Calculations with PET-OMat-S in UPET were carried out for 13 crystals that contain lithium. The resulting maximum zone-centre phonon frequency without LO shift and elastic constant C11 are summarized in the table. Calculations of this kind do not show whether all of these crystals can be made, and some of them exist only on paper.

```
crystal	max. phonon at Γ, no LO shift (cm⁻¹)	C11 (GPa)
BaLiTiH6 (F-43m)	1388.8	45.65
Li3Nb2Ir3B (R3m)	712.7	299.29
Li3PdOs3O8 (R-3m)	505.0	36.76
Li5InP (P4/mmm)	450.9	49.36
Li2Pb (cubic Laves)	448.9	36.73
SrLi2Si2 (I4/mmm)	431.4	64.28
Li4In2CoCu (R3m)	390.5	93.83
Li2InCu (Heusler)	375.5	43.69
KNaLi2Se2 (P4mm)	372.4	53.59
KLi6Sc (R-3m)	356.8	18.65
LiIrS2 (P-3m1)	341.2	192.45
SrLi2Ga2 (I4/mmm)	329.9	70.55
LiSnBi (half-Heusler)	144.7	22.77
```

The maximum zone-centre phonon frequency without LO shift is highest for BaLiTiH6 (1388.8 cm⁻¹) and lowest for LiSnBi (144.7 cm⁻¹). For the crystals considered here, maximum zone-centre phonon frequency without LO shift and elastic constant C11 vary largely independently of each other.